Calculated formation energy, minimum optical phonon frequency and lattice parameter a across crystals of space group P-6m2 that contain nitrogen

The table below lists the formation energy, minimum optical phonon frequency and lattice parameter a of 6 crystals of space group P-6m2 that contain nitrogen, all calculated with rev-vdW-DF2 in VASP 6.6.1.

```json
[
  {"crystal": "GaBAsN", "formation energy (eV/atom)": 0.1461, "min. optical phonon at Γ (cm⁻¹)": 29, "a (Å)": 3.3003},
  {"crystal": "GaN", "formation energy (eV/atom)": -0.2289, "min. optical phonon at Γ (cm⁻¹)": -83, "a (Å)": 3.2178},
  {"crystal": "AlN", "formation energy (eV/atom)": -1.1199, "min. optical phonon at Γ (cm⁻¹)": -254, "a (Å)": 3.1501},
  {"crystal": "SiSnN2", "formation energy (eV/atom)": 0.5088, "min. optical phonon at Γ (cm⁻¹)": -412, "a (Å)": 3.4148},
  {"crystal": "B4PN3", "formation energy (eV/atom)": -0.3124, "min. optical phonon at Γ (cm⁻¹)": -478, "a (Å)": 2.7283},
  {"crystal": "B6PN5", "formation energy (eV/atom)": -0.5738, "min. optical phonon at Γ (cm⁻¹)": -580, "a (Å)": 2.6589}
]
```

For minimum optical phonon frequency, the extremes are GaBAsN (29 cm⁻¹), with the highest value, and B6PN5 (-580 cm⁻¹), with the lowest value. On the whole, lattice parameter a and minimum optical phonon frequency go together here: where the lattice parameter a is larger, the minimum optical phonon frequency is usually higher too. Exceptions exist. For SiSnN2, the lattice parameter a is 3.4148 Å and the minimum optical phonon frequency -412 cm⁻¹, for GaN they are 3.2178 Å and -83 cm⁻¹, so the lattice parameter a of SiSnN2 is larger while its minimum optical phonon frequency is lower. When a phonon frequency in this table is negative, read it as imaginary. That is a sign the structure does not hold in this form.